Here are 13 point defects in crystals that contain nitrogen with their distance to the site's neighbours, density of states near the Fermi level and change in volume per atom. Every value comes from a PBEsol calculation in the unnamed code.

```
crystal     crystal structure                      defect  mean distance to neighbours (Å)  DOS within 0.4 eV of the Fermi level (states/eV per atom)  change in volume (%)
AlIn2AsN2                  Pm  Pb-doped, cell of 24 atoms                            2.511                                                        0.1                   7.3
Ta4NbN5                 P-6m2                       20% C                            2.214                                                        0.3                   1.1
ZrHf2Ta3N6               P3m1   S-doped, cell of 48 atoms                            2.367                                                        0.3                   2.0
Ti7C3N4                   R3m                    14.3% Zr                            2.252                                                        0.3                   4.0
Sc3InN2              P6_3/mmc                     6.25% P                            2.397                                                        0.3                   2.3
ZrNbN2                  P-6m2   O-doped, cell of 36 atoms                            2.268                                                        0.4                   0.1
TaMo3N4                 P-3m1  Cr-doped, cell of 32 atoms                            2.148                                                        0.4                  -1.0
HfTi4N5                  R-3m  Ta-doped, cell of 40 atoms                            2.182                                                        0.4                  -0.5
WMo3N4                     Cm  Sn-doped, cell of 32 atoms                            2.316                                                        0.4                   1.9
TiMo3N4                 P-6m2  Bi-doped, cell of 32 atoms                            2.407                                                        0.4                   3.9
Nb4N5                    I4/m                       20% P                            2.401                                                        0.4                  11.1
ZrV2CN2                  P3m1                     12.5% S                            2.409                                                        0.5                   5.0
AlTlNi6N2              P4/mmm                    8.33% Zn                            1.992                                                        0.5                   2.6
```

A larger distance to the site's neighbours usually comes with a larger change in volume per atom here, with some exceptions. Take O-doped ZrNbN2 and AlTlNi6N2 with 8.33% Zn: the distance to the site's neighbours is larger for O-doped ZrNbN2 (2.268 Å against 1.992 Å), but the change in volume per atom is smaller (0.1 % against 2.6 %). With distance to the site's neighbours values of 2.397 Å and 2.401 Å, Sc3InN2 with 6.25% P and Nb4N5 with 20% P are close. Their changes in volume per atom, 2.3 % and 11.1 %, are far apart.